Here we look at 7 crystals of space group P2/m that contain selenium. For each one, the table gives the Debye temperature and lattice parameter b as calculated with SevenNet-0 using SevenNet.

\begin{tabular}{lrr}
\hline
crystal & elastic Debye temperature (K) & b (Å) \\
\hline
TaNb3Se8 & 269.46 & 3.53 \\
Ge6SeS5 & 255.02 & 3.85 \\
Mg2ZnCd3Se6 & 210.24 & 3.99 \\
La4SeSO4 & 323.08 & 4.09 \\
Sn4TeSeS2 & 199.30 & 4.25 \\
Pb6SeS5 & 190.23 & 4.27 \\
Sn4Pb2Te3Se3 & 172.69 & 4.46 \\
\hline
\end{tabular}

One trend stands out: when the lattice parameter b is larger, the Debye temperature is in most cases lower. Exceptions do occur, such as La4SeSO4 compared with Ge6SeS5. With 4.09 Å against 3.85 Å, La4SeSO4 has the larger lattice parameter b, but its Debye temperature (323.08 K) is higher than that of Ge6SeS5 (255.02 K). The highest Debye temperature belongs to La4SeSO4, at 323.08 K. At the other end sits Sn4Pb2Te3Se3, whose Debye temperature of 172.69 K is the lowest in the table.